Each row gives volume per atom, formation energy and maximum atomic spin moment for one of 14 crystals of three elements. The values come from PBE calculations in VASP.

| crystal | volume per atom (Å³) | formation energy (eV/atom) | max. spin moment of an atom (μB) |
|---|---|---|---|
| Y5Co2Sb (I4/mcm) | 24.32 | -0.43 | 0.01 |
| LuNiGe2 (Immm) | 17.21 | -0.65 | 0.00 |
| Ti3AlO6 (R3) | 10.17 | -2.87 | 0.55 |
| Eu2CdHg (Heusler) | 29.79 | -0.47 | 6.59 |
| LaMn9P4 (I4/mcm) | 12.26 | -0.46 | 1.02 |
| Ni6Mo6C (Fd-3m) | 12.41 | -0.10 | 0.00 |
| Sc6Mn16Pd7 (Fm-3m) | 16.33 | -0.07 | 3.47 |
| ZrMn9In2 (P4/mbm) | 14.26 | 0.09 | 2.20 |
| TaNiN2 (P-6m2) | 10.28 | -0.20 | 0.60 |
| Cr2AsP (Pmn2_1) | 13.24 | -0.33 | 0.79 |
| TiFeH2 (Pmma) | 7.79 | -0.25 | 1.00 |
| SrV2Hg2 (C2/m) | 23.24 | 0.27 | 0.17 |
| FeSbO3 (R3c) | 13.22 | -1.24 | 3.73 |
| Y2Al2Fe15 (R-3m) | 13.30 | -0.10 | 2.18 |

Knowing the maximum atomic spin moment of a crystal here says little about its volume per atom. Splitting the table, the 3 crystals that contain nickel average 0.20 μB in maximum atomic spin moment. The others average 1.97 μB.